# Computed maximum atomic spin moment, elastic constant C33 and shear modulus for crystals of space group P-31m

What follows are the calculated maximum atomic spin moment, elastic constant C33 and shear modulus of 6 crystals of space group P-31m. The method was r2SCAN, and the program was the unnamed code.

| crystal | max. spin moment of an atom (μB) | C33 (GPa) | shear modulus (GPa) |
|---|---|---|---|
| Mn2FeP6C6 | 2.141 | 95.58 | 30.3 |
| Mn2FeC6N6 | 4.399 | 120.63 | 31.4 |
| Mn2ZnO6 | 2.354 | 194.62 | 61.1 |
| Co7Ni2 | 2.010 | 425.00 | 98.2 |
| Mn2N | 2.512 | 380.79 | 118.9 |
| Ni2Rh7 | 0.934 | 453.36 | 134.2 |

Crystals with a higher elastic constant C33 tend to have a higher shear modulus as well. Co7Ni2 and Mn2N go against this tendency. Co7Ni2 has the higher elastic constant C33, 425.00 GPa against 380.79 GPa. Yet its shear modulus is lower, 98.2 GPa against 118.9 GPa. Ni2Rh7 has the highest shear modulus in the table. The lowest belongs to Mn2FeP6C6.